# Crystals that contain aluminium: density, effective hole mass and shear modulus

Each row is one of 8 crystals that contain aluminium. The columns give density, effective hole mass and shear modulus. Every value was calculated with PBE, using the unnamed code.

```
crystal        structure  density (g/cm³)  hole mass (mₑ)  shear modulus (GPa)
TaNbAl2Pb4O12     I4/mmm             8.92           0.491                 99.2
Al2Ga3InN6          C2/m             6.46           0.567                118.2
LaAl2GaO6             R3             5.55           2.135                 79.9
ScAl2GaIn2N6          Cm             5.07           0.905                 68.3
AlGa2As2P             Pm             4.24           0.158                 43.4
Al4SbAsP2           Amm2             3.22           0.261                 39.3
Al3As2P           Cmc2_1             3.21           0.333                 40.8
KAlF4              I-4m2             2.34           4.200                  4.5
```

The density spans from 2.34 g/cm³ for KAlF4 to 8.92 g/cm³ for TaNbAl2Pb4O12. The density and the shear modulus tend to rise together. Crystals with a higher density mostly have a higher shear modulus. TaNbAl2Pb4O12 goes against this trend. Its density is higher than that of Al2Ga3InN6, 8.92 g/cm³ against 6.46 g/cm³. Yet its shear modulus is lower, 99.2 GPa against 118.2 GPa. The results do not establish that every crystal can be made. Some exist only on paper.